# Crystals of space group Pnma that contain oxygen: volume per atom and density

For 8 crystals of space group Pnma that contain oxygen, the following table gives the volume per atom and density as calculated with rigid-ion Morse in LAMMPS. The column for mean atomic mass comes from the formula alone and not from the calculations.

```
crystal  volume per atom (Å³)  density (g/cm³)  mean atomic mass (u)
Li2O                     7.77              2.1                  9.96
Al2SiO5                 10.03              3.4                 20.26
Ca2SiO4                 13.85              2.9                 24.61
Al2GeO5                 10.63              4.0                 25.82
CaZrO3                  12.92              4.6                 35.86
MgSnO3                  11.05              5.7                 38.20
CaSnO3                  12.32              5.6                 41.36
Ba2SnO4                 19.45              5.6                 65.34
```

The volume per atom ranges from 7.77 Å³ for Li2O to 19.45 Å³ for Ba2SnO4. The table shows a general tendency for the volume per atom to increase along with the mean atomic mass, although not in every case. Compared with Ca2SiO4, MgSnO3 has a higher mean atomic mass, 38.20 u against 24.61 u, but a volume per atom that is smaller, 11.05 Å³ against 13.85 Å³. Of the crystals in the table, 3 contain tin. Their mean volume per atom is 14.27 Å³, that of the others 11.04 Å³.